Table below has 16 crystals that contain nickel. Columns: Young's modulus and elastic constant C12. All values calculated with EAM in LAMMPS 22 Jul 2025.

```
crystal	structure	Young's modulus (GPa)	C12 (GPa)
Co2Ni9Pt	P-3m1	204.8	140
Al5CoNi4	P4/m	203.9	90
CoNi2Cu	R3m	194.0	113
Ta3Ni4	R-3	191.2	156
CoNiCu	I4mm	184.6	65
CoNiCu	P3m1	183.2	109
Co3NiCu	R3m	175.1	119
Fe5Co4Ni3Pt2	P4mm	173.1	181
CoNi2Pt	R3m	164.1	142
Co3Ni3Pd	R3	163.2	130
Ni2Cu4Pt	R3m	145.5	106
NiPd	P4/nmm	139.0	97
Fe4CoNi3	R3m	131.6	105
Fe5Co2Ni3	P4/mmm	128.8	39
Fe4CoNi2Pt	P4/mmm	123.1	149
Fe2CoNi	R3m	122.3	103
```

In this table, elastic constant C12 does not track Young's modulus in any visible way. 5 crystals contain platinum. Their mean elastic constant C12 is 144 GPa. The others average 102 GPa. Co3NiCu and Fe5Co4Ni3Pt2 barely differ in Young's modulus (175.1 GPa, 173.1 GPa). In elastic constant C12 they are well apart (119 GPa, 181 GPa).